In VASP, we ran LDA calculations on 15 crystals of space group P3m1 that contain bismuth. The table holds the resulting lattice parameter a and formation energy. You do not need a calculation for the mean atomic mass: it is determined by the formula alone.

```
crystal,mean atomic mass (u),a (Å),formation energy (eV/atom)
AuBiTe2,165.29,4.540,0.09
CdSiBi2,139.61,4.497,0.35
LaMn2BiSb,115.91,4.399,0.00
BaMn2BiSb,115.59,4.392,0.04
GaInBiAs,117.11,4.333,-0.06
SrMn2BiSb,105.65,4.329,0.02
CaMn2BiSb,96.14,4.241,0.03
Ga5InBi3As3,109.60,4.234,-0.04
Al2BiAs,84.47,4.206,-0.13
ZnGaNiBi,100.69,4.064,-0.07
GeBiSb3S7,72.61,3.866,-0.36
ScBiO3,60.39,3.543,-2.57
MgMn2BiSb,92.98,3.522,0.29
YGaBiN3,68.27,3.342,-0.53
GaBiN2,76.68,3.301,0.07
```

The largest lattice parameter a in the table belongs to AuBiTe2 and the smallest lattice parameter a to GaBiN2. On the whole, the lattice parameter a rises with the mean atomic mass: where the mean atomic mass is higher, the lattice parameter a is mostly larger too. GaBiN2 and ScBiO3 go against this tendency. The mean atomic mass is 76.68 u for GaBiN2 and 60.39 u for ScBiO3, so it is higher for GaBiN2, but the lattice parameter a of GaBiN2 is smaller: 3.301 Å compared with 3.543 Å. Look at the series MgMn2BiSb 3.522 Å, CaMn2BiSb 4.241 Å, SrMn2BiSb 4.329 Å, BaMn2BiSb 4.392 Å. One element goes down its group from left to right, and the lattice parameter a increases every time.